## Volume per atom, formation energy and band gap across a set of crystals of space group P-3m1

This section looks at 9 crystals of space group P-3m1. For each of them, the volume per atom, formation energy and band gap were calculated with PBE+D4, using CP2K.

| crystal | volume per atom (Å³) | formation energy (eV/atom) | band gap (eV) |
|---|---|---|---|
| Ba6Bi2PN | 38.6 | −0.8402 | 0.3 |
| Cs3Sb2Cl9 | 33.9 | −1.5679 | 2.3 |
| Bi3Te2Se | 32.4 | −0.2393 | 0.0 |
| Bi3Te2S | 31.5 | −0.2481 | 0.0 |
| Bi3Te2O | 28.2 | −0.3297 | 0.0 |
| In2SeS | 27.9 | −0.5615 | 0.5 |
| Cd4CuAg7 | 18.7 | 0.0629 | 0.0 |
| LiMg2Ag3 | 17.4 | −0.1639 | 0.0 |
| Li2MgAg3 | 16.4 | −0.1562 | 0.0 |

The largest volume per atom is found for Ba6Bi2PN and the smallest for Li2MgAg3, with values of 38.6 Å³ and 16.4 Å³. As a rough trend, the formation energy is lower for crystals whose volume per atom is larger.

Bi3Te2Se and In2SeS go against this tendency. Bi3Te2Se has the larger volume per atom of the two (32.4 Å³ against 27.9 Å³), but its formation energy (−0.2393 eV/atom) is higher than that of In2SeS (−0.5615 eV/atom). If the table is split, the 3 crystals that contain silver give a mean volume per atom of 17.5 Å³, and the remaining crystals give 32.1 Å³.